Crystals that contain hafnium: minimum direct gaps

We look at the minimum direct gaps of 9 crystals that contain hafnium. The numbers are calculated, not measured. The method is PW91, and the program is GPAW 26.7.0. Structure relaxation was done separately, with PBEsol. Mean atomic mass needs no calculation of the crystal. The formula fixes it.

| crystal | structure | minimum direct gap (eV) | mean atomic mass (u) |
|---|---|---|---|
| HfWO5 | Pm | 0.58 | 63 |
| HfSn3O8 | Pmmm | 1.67 | 55 |
| HfTi2SiO8 | Pmm2 | 2.06 | 36 |
| HfTiPb2O6 | Amm2 | 2.29 | 74 |
| HfSnPb2O6 | Pmm2 | 2.50 | 81 |
| BaSrZrHfO6 | P4_2/mmc | 3.48 | 59 |
| SrHfO3 | cubic perovskite | 4.06 | 63 |
| Zr3HfO8 | P-4m2 | 4.16 | 48 |
| Hf3GeO8 | C2 | 4.77 | 61 |

Of all crystals in the table, Hf3GeO8 has the largest minimum direct gap, at 4.77 eV. The smallest minimum direct gap belongs to HfWO5, at 0.58 eV. The mean atomic mass and the minimum direct gap show no clear relation in this table.

A caution applies here. The calculations say nothing about whether each crystal can be made. Some are known only on paper.